Computed densities of states near the Fermi level for crystals of space group C2/m

For 9 crystals of space group C2/m, the densities of states near the Fermi level were calculated with r2SCAN using GPAW, and the results are collected below. Before the property calculations, each structure was relaxed with PBEsol. Mean atomic masses follow directly from the formulas and are not calculation results.

| crystal | DOS within 0.2 eV of the Fermi level (states/eV per atom) | mean atomic mass (u) |
|---|---|---|
| W2Mo5 | 0.52 | 121.1 |
| Nb2WMo2 | 0.50 | 112.3 |
| In2WMoAs2 | 0.63 | 109.9 |
| CuSn3 | 0.43 | 104.9 |
| FeNiW4B4 | 0.36 | 89.3 |
| MoAs2 | 0.31 | 81.9 |
| ZrHfCo4Si4 | 0.44 | 61.8 |
| FeCuB8 | 0.19 | 20.6 |
| Al2CuB6 | 0.16 | 20.3 |

- In2WMoAs2 has the highest density of states near the Fermi level (0.63 states/eV per atom) and Al2CuB6 the lowest density of states near the Fermi level (0.16 states/eV per atom).
- A higher density of states near the Fermi level mostly goes with a higher mean atomic mass, though not in every case.
- ZrHfCo4Si4 runs against this trend: its density of states near the Fermi level is higher than that of FeNiW4B4 (0.44 states/eV per atom against 0.36 states/eV per atom), yet its mean atomic mass is lower (61.8 u against 89.3 u).
- For the 3 crystals that contain boron, the mean density of states near the Fermi level comes to 0.24 states/eV per atom. The other crystals average 0.47 states/eV per atom.

Such calculations leave open whether all of these crystals can be made. Several are so far only on paper.